The table below lists the Debye temperature, Fermi velocity and elastic constant C44 of 7 crystals of the Cu3Au type, all calculated with PBEsol in GPAW.

| crystal | elastic Debye temperature (K) | mean Fermi velocity (×10⁵ m/s) | C44 (GPa) |
|---|---|---|---|
| MgGa3 | 214.42 | 12.32 | 16.3 |
| Mg3In | 289.86 | 10.37 | 22.2 |
| Mg3Sn | 316.01 | 9.65 | 24.4 |
| YAl3 | 515.89 | 7.77 | 67.5 |
| NiW3 | 314.67 | 5.42 | 164.0 |
| Li3As | 354.89 | 4.77 | 24.1 |
| Pt3Sn | 259.13 | 3.12 | 79.6 |

- Pt3Sn has the lowest Fermi velocity in the set, 3.12 ×10⁵ m/s, while that of MgGa3 is the highest, at 12.32 ×10⁵ m/s.
- Where the elastic constant C44 is higher, the Fermi velocity is usually lower.
- The rule does not hold for every pair. YAl3 has a higher elastic constant C44 than Li3As (67.5 GPa against 24.1 GPa), yet a higher Fermi velocity (7.77 ×10⁵ m/s against 4.77 ×10⁵ m/s).
- Those that contain magnesium, 3 in all, reach a mean Fermi velocity of 10.78 ×10⁵ m/s, while the remaining crystals average 5.27 ×10⁵ m/s.